## Calculated effective hole mass and band gap for crystals of three elements

The table lists effective hole mass and band gap for 12 crystals of three elements, calculated at the LDA level with VASP. Unlike the other columns, the mean atomic mass follows directly from the formula.

```
crystal   structure  mean atomic mass (u)  hole mass (mₑ)  band gap (eV)
Al5GaN6          R3                  24.1             0.7           3.93
LuGaO3          R3c                  58.5             4.0           3.71
Sr3Te2O9       R-3c                  47.3             1.3           2.28
Na3ICl2       P-6m2                  44.5             0.6           2.27
GaBN2         P-62m                  27.1             1.1           2.10
Be6Te5Se         Cm                  64.3             0.3           1.76
Be4CdTe5      I-4m2                  78.6             0.3           1.58
YGaN2      I4_1/amd                  46.7             0.5           1.51
Si7SnC8       F-43m                  25.7             0.7           1.39
MgSn2I6       P-31m                 113.7             0.4           1.10
Ga2CS           R3m                  45.9             0.3           0.72
CaMg2Bi2      P-3m1                 101.3             0.1           0.60
```

The effective hole mass ranges from 0.1 mₑ for CaMg2Bi2 to 4.0 mₑ for LuGaO3. A larger effective hole mass generally goes with a larger band gap across these crystals. Compare Si7SnC8 with Be6Te5Se: the effective hole mass is 0.7 mₑ against 0.3 mₑ, while the band gap is 1.39 eV against 1.76 eV, so the band gap of Si7SnC8 is smaller despite its larger effective hole mass.